We calculate the minimum direct gaps of 10 crystals of three elements with HSE06@PBE, using GPAW, and collect the values in the table below. Before these calculations, we relax all crystal structures with r2SCAN. The mean atomic mass column derives from the formula of each crystal, not from the calculations.

| crystal | minimum direct gap (eV) | mean atomic mass (u) |
|---|---|---|
| Lu2Si2O7 (Fd-3m) | 7.4 | 47.1 |
| YAlO3 (R32) | 6.1 | 32.8 |
| NbAlO4 (C2/m) | 5.8 | 30.6 |
| YAlO3 (cubic perovskite) | 5.4 | 32.8 |
| LuYO3 (P6_3/mmc) | 4.8 | 62.4 |
| TaNbO5 (P1) | 4.8 | 50.6 |
| NaNO3 (R3m) | 4.7 | 17.0 |
| Si3Ge3N8 (C2) | 4.7 | 29.6 |
| Ag2CO3 (P2_1/m) | 2.6 | 46.0 |
| NbRuSb (half-Heusler) | 2.4 | 105.2 |

Across these crystals, knowing the mean atomic mass tells little about the minimum direct gap. The minimum direct gap ranges from 2.4 eV for NbRuSb to 7.4 eV for Lu2Si2O7.